## Crystals that contain zirconium, calculated band gap and effective hole mass

Calculated values (PBE, SIESTA) of the band gap and effective hole mass are tabulated for 6 crystals that contain zirconium. The crystal structures had been relaxed beforehand with PBEsol. Unlike the other columns, the mean atomic mass is fixed by the formula.

| crystal | structure | band gap (eV) | mean atomic mass (u) | hole mass (mₑ) |
|---|---|---|---|---|
| ZrO2 | Pca2_1 | 3.822 | 41.1 | 1.89 |
| BaZr2PbO6 | Amm2 | 3.393 | 62.3 | 1.62 |
| ZrTi3O8 | Pmm2 | 2.804 | 30.2 | 1.44 |
| CaZr2PbO6 | Pmm2 | 3.339 | 52.6 | 1.16 |
| ZrSiC2 | R3m | 0.978 | 35.8 | 0.74 |
| ZrSe2 | Pca2_1 | 0.546 | 83.1 | 0.28 |

The band gap ranges from 0.546 eV for ZrSe2 to 3.822 eV for ZrO2. As a rule, the effective hole mass rises with the band gap in this table. Against the tendency, the effective hole mass of CaZr2PbO6 is smaller than that of ZrTi3O8 (1.16 mₑ against 1.44 mₑ), although CaZr2PbO6 has the larger band gap (3.339 eV against 2.804 eV).